**Computed elastic constant C44 and volume per atom of selected crystals of space group P3m1 that contain selenium**

This table holds calculated elastic constant C44 and volume per atom for 15 crystals of space group P3m1 that contain selenium. The calculations were done in UPET 0.3.1 at the PET-OMAD-S level.

```
crystal,C44 (GPa),volume per atom (Å³)
Zn3Be3Se5S,32,19.12
MgZn2SeS2,20,21.29
Mg3Zn3Se5S,13,23.61
Zn2CdHgSe2S2,18,23.64
Zn3CdSe4,20,23.76
MgZnSe2,14,24.25
Zn3Hg3Se5S,17,24.90
Cd3Hg3SeS5,12,25.58
ZnCd2Se3,16,26.17
Mg3ZnHg2Se6,11,26.39
Zn3HgTe2Se2,12,26.66
ZnCd3TeSe3,13,28.11
Cd3HgTeSe3,12,29.74
Cd8Te3Se4S,12,29.90
Hg4Te2SeS,10,30.75
```

No crystal in the table exceeds the elastic constant C44 of Zn3Be3Se5S, which is 32 GPa, and none falls below that of Hg4Te2SeS, which is 10 GPa. In most cases, the crystals with a higher elastic constant C44 are those with a smaller volume per atom. The tendency does not hold for Zn3Hg3Se5S and Mg3Zn3Se5S. With 17 GPa against 13 GPa, Zn3Hg3Se5S has the higher elastic constant C44, but with 24.90 Å³ against 23.61 Å³, its volume per atom is larger. If we separate the 5 crystals that contain tellurium from the rest, their mean elastic constant C44 is 12 GPa, against 17 GPa for the rest.